Below are 7 films with (100) faces with their mean nearest-neighbour distance and density of states near the Fermi level, each calculated with LDA using GPAW.

```
crystal,crystal structure,film,mean nearest-neighbour distance (Å),DOS within 0.2 eV of the Fermi level (states/eV per atom)
Mn3BP2(100),–,"8 Å, B at the surface",2.114,1.02
Nb2AsP(100),Imm2,8.4 Å,2.463,0.70
PdSe2(100),Pa-3,6.2 Å,2.452,0.25
SrSi(100),–,"9 Å, Sr at the surface",2.783,0.67
TaW3Si3Ge2(100),–,"12 Å, Ta at the surface",2.530,0.38
TiNbO4(100),Cmmm,6.6 Å,1.872,0.47
Pt2SiGe(100),Pmn2_1,5.4 Å,2.392,0.43
```

At 2.783 Å, the mean nearest-neighbour distance of SrSi(100) is the largest in the table. The smallest mean nearest-neighbour distance belongs to TiNbO4(100), with 1.872 Å. No clear pattern connects the mean nearest-neighbour distances in this table with the densities of states near the Fermi level. A similar mean nearest-neighbour distance does not mean a similar density of states near the Fermi level: Nb2AsP(100) has 2.463 Å and 0.70 states/eV per atom, PdSe2(100) has 2.452 Å and 0.25 states/eV per atom.